Volume per atom and density of crystals that contain sulfur

The table gives volume per atom and density for 7 crystals that contain sulfur, calculated with MACE-MPA-0 in MACE. Mean atomic mass needs no calculation and is derived from the formula.

| crystal | structure | volume per atom (Å³) | density (g/cm³) | mean atomic mass (u) |
|---|---|---|---|---|
| Sc2CS | P3m1 | 19.2 | 2.89 | 33 |
| CuAg2AsS4 | Aem2 | 21.4 | 4.67 | 60 |
| TiZnTl2S4 | C2/m | 22.7 | 5.94 | 81 |
| AlAgSeS | Cc | 23.6 | 4.32 | 61 |
| Mg3HgSe2S2 | Amm2 | 26.2 | 3.92 | 62 |
| Cd2PbS3 | Imm2 | 29.2 | 5.00 | 88 |
| MgCd2S3 | Immm | 19.9 | 4.80 | 58 |

Cd2PbS3 has the largest volume per atom in the table, 29.2 Å³. The smallest belongs to Sc2CS, with 19.2 Å³. Volume per atom and mean atomic mass tend to rise together in this table. An exception is AlAgSeS. Its volume per atom, 23.6 Å³, is larger than that of TiZnTl2S4, 22.7 Å³, but its mean atomic mass, 61 u, is lower than the 81 u of TiZnTl2S4.